Below are 10 films with (100) faces that contain molybdenum with their surface energy and mean nearest-neighbour distance, each calculated with EAM using LAMMPS 22 Jul 2025.

| crystal | crystal structure | film | surface energy (J/m²) | mean nearest-neighbour distance (Å) |
|---|---|---|---|---|
| Ni3Mo(100) | Pmmn | 4.2 Å | 1.64 | 2.457 |
| TiMo(100) | Cmmm | 6.4 Å | 2.02 | 2.760 |
| WMo3(100) | C2/m | 4.4 Å | 2.29 | 2.680 |
| Ta2WMo2(100) | C2/m | 13.0 Å | 2.38 | 2.726 |
| TaMo2(100) | Fmmm | 6.3 Å | 2.47 | 2.725 |
| WMo5(100) | C2/m | 3.8 Å | 2.59 | 2.619 |
| WMo2(100) | Fmmm | 4.7 Å | 2.66 | 2.708 |
| W2Mo(100) | C2/m | 19.1 Å | 2.68 | 2.736 |
| TaW2Mo2(100) | C2/m | 12.9 Å | 2.92 | 2.700 |
| W5Mo(100) | C2/m | 14.2 Å | 3.08 | 2.729 |

Across these entries, surface energy and mean nearest-neighbour distance vary without a clear connection. The surface energy averages 2.66 J/m² over the 7 crystals that contain tungsten and 2.04 J/m² over all others. The highest surface energy belongs to W5Mo(100), the lowest to Ni3Mo(100).